# Table: maximum shift of a host atom, defect formation energy and outward shift of the neighbours for point defects in crystals that contain niobium

Below are 10 point defects in crystals that contain niobium with their maximum shift of a host atom, defect formation energy and outward shift of the neighbours, as calculated in UPET with PET-MAD-S 1.6.

| crystal | crystal structure | defect | max. shift of a host atom (Å) | defect formation energy (eV) | mean outward shift of neighbours (Å) |
|---|---|---|---|---|---|
| Nb2AsP | Cm | As vacancy (site 2 of 3), cell of 35 atoms | 0.066 | 3.8 | -0.03 |
| Zr2HfNbO8 | I-42m | Nb-on-Zr antisite, cell of 24 atoms | 0.062 | 3.7 | -0.04 |
| Nb2AlC | P6_3/mmc | Al vacancy, cell of 31 atoms | 0.040 | 3.1 | -0.01 |
| Hf3Nb5N8 | Pmm2 | N vacancy (site 3 of 4), cell of 31 atoms | 0.036 | 2.9 | -0.01 |
| NbCu2 | cubic Laves | Nb vacancy, cell of 23 atoms | 0.074 | 2.5 | -0.01 |
| NbSiC2 | P6_3mc | C vacancy (next to 1 Nb and 3 Si), cell of 31 atoms | 0.328 | 2.4 | -0.08 |
| TaNbAl6 | Cmmm | Al vacancy (site 1 of 3), cell of 31 atoms | 0.061 | 2.0 | -0.03 |
| Ti2NbN3 | I4/mmm | N vacancy (next to 4 Nb and 2 Ti), cell of 29 atoms | 0.084 | 1.2 | -0.05 |
| TaNbVC3 | P3m1 | V-on-Nb antisite, cell of 24 atoms | 0.086 | 0.4 | -0.06 |
| TaNbC2 | P4/mmm | Ta-on-Nb antisite, cell of 32 atoms | 0.021 | -0.1 | -0.02 |

The maximum shift of a host atom ranges from 0.021 Å for the Ta-on-Nb antisite in TaNbC2 up to 0.328 Å for the C vacancy in NbSiC2. On the whole, the outward shift of the neighbours and the maximum shift of a host atom move in opposite directions: a larger outward shift of the neighbours tends to come with a smaller maximum shift of a host atom. The Nb vacancy in NbCu2 and the Al vacancy in TaNbAl6 do not follow this. The outward shift of the neighbours of the Nb vacancy in NbCu2 is larger (-0.01 Å versus -0.03 Å), but its maximum shift of a host atom of 0.074 Å is larger than the 0.061 Å of the Al vacancy in TaNbAl6. All defects here are neutral. Their energies assume that atoms are exchanged with the pure elements.